Computed formation energy and effective hole mass of crystals of 5 elements

This file holds formation energy and effective hole mass for 12 crystals of 5 elements. The values come from PBEsol calculations run in GPAW. The column for mean atomic mass is taken from the formula. No calculation was needed for it.

| crystal | mean atomic mass (u) | formation energy (eV/atom) | hole mass (mₑ) |
|---|---|---|---|
| Ti4PdPt3Si3Sn (R3m) | 90.51 | −0.8540 | 0.77 |
| Al4In4SbAs3P4 (Cm) | 64.85 | −0.2894 | 0.18 |
| MgZnCd2Se2S2 (P3m1) | 67.07 | −0.7974 | 0.34 |
| Cs4NaLiGa2Cl12 (R3m) | 56.32 | −1.7268 | 1.76 |
| Cs2Mg2I3Br2Cl (Pm) | 89.04 | −1.6844 | 0.78 |
| Cs2SnPbBrCl5 (I4mm) | 84.89 | −1.5058 | 0.16 |
| Zn4In2CuAgSe8 (Amm2) | 80.90 | −0.5171 | 0.11 |
| Mg3Cd4HgSe4S4 (P3m1) | 72.95 | −0.8088 | 0.36 |
| AlGa3Te2Se2S2 (P1) | 71.34 | −0.5903 | 0.47 |
| Mg2Pb4TeSe4S (Amm2) | 112.75 | −0.6609 | 0.17 |
| BaSrTiSnO6 (Pmm2) | 48.75 | −2.7512 | 1.08 |
| CsRbSnPbCl6 (P2/m) | 75.70 | −1.5146 | 0.19 |

- Cs4NaLiGa2Cl12 has the largest effective hole mass in the table, 1.76 mₑ. Zn4In2CuAgSe8 has the smallest effective hole mass, 0.11 mₑ.
- The table shows a trend. Where the formation energy is higher, the effective hole mass is mostly smaller.
- One exception is AlGa3Te2Se2S2. It has a higher formation energy than Cs2SnPbBrCl5 (−0.5903 eV/atom against −1.5058 eV/atom), but its effective hole mass is larger (0.47 mₑ against 0.16 mₑ).
- Of the crystals listed, 3 contain lead. On average their effective hole mass is 0.17 mₑ. The other crystals average 0.65 mₑ.